**Sulfur vacancies: computed maximum gap near the Fermi level and defect formation energy**

The table below lists the maximum gap near the Fermi level and defect formation energy of 9 sulfur vacancies, all calculated with PBE in SIESTA 5.4.2.

| crystal | crystal structure | defect | max. gap near the Fermi level (eV) | defect formation energy (eV) |
|---|---|---|---|---|
| MnS | Cmc2_1 | S vacancy, cell of 31 atoms | 1.204 | 4.010 |
| NbCu3Se3S | R3m | S vacancy, cell of 31 atoms | 1.195 | 3.888 |
| Zn5CdS6 | P3m1 | S vacancy (site 1 of 6), cell of 35 atoms | 1.765 | 3.849 |
| Zn6SeS5 | P3m1 | S vacancy (site 5 of 5), cell of 35 atoms | 1.753 | 3.705 |
| Zn2SeS | P-4m2 | S vacancy, cell of 31 atoms | 1.890 | 3.652 |
| MgHgS2 | P-4m2 | S vacancy, cell of 31 atoms | 1.680 | 2.373 |
| Pb7SeS6 | C2/m | S vacancy (site 2 of 3), cell of 27 atoms | 0.397 | 2.208 |
| CdS | wurtzite | S vacancy, −1.6% biaxial strain in the (0001) plane, cell of 35 atoms | 1.739 | 1.323 |
| NaS2 | I-42d | S vacancy (2-fold site), cell of 23 atoms | 1.409 | −0.475 |

No clear relation between maximum gap near the Fermi level and defect formation energy appears in this table. The S vacancy in Zn6SeS5 and the S vacancy in CdS have nearly the same maximum gap near the Fermi level, 1.753 eV and 1.739 eV, but clearly different defect formation energy, 3.705 eV and 1.323 eV.